Here are 6 point defects in crystals that contain titanium, and for each one we've got the change in volume per atom and distance to the site's neighbours, computed with GFN1-xTB using tblite.

```json
[
  {"crystal": "TiN", "crystal structure": "I4/mmm", "defect": "S-doped, +0.75% biaxial strain in the (001) plane, cell of 32 atoms", "change in volume (%)": 2.633, "mean distance to neighbours (Å)": 2.3185},
  {"crystal": "TiC", "crystal structure": "rock salt", "defect": "N-doped, cell of 32 atoms", "change in volume (%)": -0.382, "mean distance to neighbours (Å)": 2.1391},
  {"crystal": "HfTi7N8", "crystal structure": "C2/m", "defect": "6.25% O", "change in volume (%)": 0.327, "mean distance to neighbours (Å)": 2.1476},
  {"crystal": "Ti4C3", "crystal structure": "R-3m", "defect": "Si-doped, cell of 28 atoms", "change in volume (%)": 3.903, "mean distance to neighbours (Å)": 2.5966},
  {"crystal": "Ti8C5", "crystal structure": "R-3m", "defect": "12.5% Zr", "change in volume (%)": 1.349, "mean distance to neighbours (Å)": 2.2736},
  {"crystal": "Ti", "crystal structure": "Cmmm", "defect": "2.78% Hf, +3% biaxial strain in the (10-10) plane", "change in volume (%)": 0.582, "mean distance to neighbours (Å)": 3.0854}
]
```

There's a general trend here: the larger the change in volume per atom, the larger the distance to the site's neighbours, more or less. One exception is S-doped TiN against Ti with 2.78% Hf: S-doped TiN has the larger change in volume per atom (2.633 % versus 0.582 %), but its distance to the site's neighbours is smaller, 2.3185 Å versus 3.0854 Å.